Crystals of space group C2/m: formation energy and band gap

Calculations with HSE06, carried out in the unnamed plane-wave code, provide the formation energy and band gap of the 9 crystals of space group C2/m listed in the table below.

```
crystal	formation energy (eV/atom)	band gap (eV)
CoGe	0.06	0.00
NiCuAu2Sn4	-0.17	0.00
SnPb3S4	-0.51	0.51
Al2GaInCu4O8	-1.71	2.73
Ba3MoO6	-2.57	3.37
Ba2Cu2O3	-1.75	3.50
Co2As2O7	-1.41	3.63
Sc2Sn2O7	-2.48	4.71
MgTa2O6	-2.89	6.16
```

Among these crystals, the formation energy is highest for CoGe (0.06 eV/atom) and lowest for MgTa2O6 (−2.89 eV/atom). As a general tendency, rather than a rule, the crystals with a larger band gap are those with a lower formation energy. Co2As2O7 departs from this tendency: its band gap is larger than that of Ba3MoO6 (3.63 eV against 3.37 eV), yet its formation energy is higher (−1.41 eV/atom against −2.57 eV/atom). The 6 crystals that contain oxygen have a mean formation energy of −2.13 eV/atom, against −0.21 eV/atom for the remaining crystals.